In this example, GPAW and MS2 were used to calculate the density of states near the Fermi level, mean nearest-neighbour distance and density for 10 crystals of space group Pm-3m, and the results are collected in the table below.

| crystal | DOS within 0.2 eV of the Fermi level (states/eV per atom) | mean nearest-neighbour distance (Å) | density (g/cm³) |
|---|---|---|---|
| Bi | 0.52 | 3.2158 | 10.4 |
| Te | 0.56 | 3.1333 | 6.9 |
| In | 0.51 | 2.9984 | 7.1 |
| Ge | 0.45 | 2.6608 | 6.4 |
| Ga4C | 0.44 | 2.3324 | 6.0 |
| SrP6 | 0.37 | 2.3255 | 2.2 |
| CaP6 | 0.42 | 2.3249 | 1.9 |
| LaB6 | 0.13 | 1.8516 | 4.8 |
| YB6 | 0.12 | 1.8204 | 3.8 |
| CaC6 | 0.51 | 1.5253 | 3.0 |

Looking down the column, Te has the highest density of states near the Fermi level in the table (0.56 states/eV per atom), while YB6 has the lowest (0.12 states/eV per atom). Next, compare density of states near the Fermi level and mean nearest-neighbour distance. In this table, a higher density of states near the Fermi level usually goes along with a larger mean nearest-neighbour distance. Looking closely, CaC6 and SrP6 do not fit the pattern. The density of states near the Fermi level is 0.51 states/eV per atom for CaC6 and 0.37 states/eV per atom for SrP6, while the mean nearest-neighbour distance is 1.5253 Å for CaC6 and 2.3255 Å for SrP6, so the mean nearest-neighbour distance of CaC6 is smaller. Compare Bi and CaC6: their density of states near the Fermi level is nearly the same (0.52 states/eV per atom and 0.51 states/eV per atom), but their mean nearest-neighbour distance differs clearly (3.2158 Å and 1.5253 Å).